Below are maximum atomic spin moment and formation energy for 11 crystals that contain beryllium. The values come from PBE+U calculations run in VASP.

| crystal | structure | max. spin moment of an atom (μB) | formation energy (eV/atom) |
|---|---|---|---|
| Gd2BeGe3 | Fmmm | 6.9 | -0.593 |
| Be3Fe8CoO16 | P-4m2 | 4.3 | -1.876 |
| CsCrBeF6 | P2_1/m | 2.9 | -3.181 |
| Gd6Be15Pd8 | Fm-3m | 7.0 | -0.333 |
| CsBe3CoF9 | P-6c2 | 2.8 | -3.272 |
| NaBe3CoF9 | Cc | 2.8 | -3.234 |
| BeFe5O8 | F-43m | 4.2 | -1.786 |
| GdZn12Be | Fm-3c | 7.0 | -0.152 |
| RbBe3CoF9 | P-6c2 | 2.8 | -3.273 |
| KMnBeF6 | P2_1/m | 3.9 | -3.100 |
| BaV2Be2O8 | P-3m1 | 0.0 | -2.831 |

As a rule, where the formation energy is higher, the maximum atomic spin moment is larger too. Against the trend, BaV2Be2O8 has a higher formation energy than CsCrBeF6, -2.831 eV/atom against -3.181 eV/atom, and a maximum atomic spin moment that is smaller, 0.0 μB against 2.9 μB. Of all entries, GdZn12Be shows the highest formation energy (-0.152 eV/atom) and RbBe3CoF9 the lowest (-3.273 eV/atom). Of the crystals listed, 3 contain gadolinium. For them the formation energy averages -0.359 eV/atom. The remaining crystals average -2.819 eV/atom.

Some of these crystals exist only on paper. Calculations like these cannot tell which of them can be made.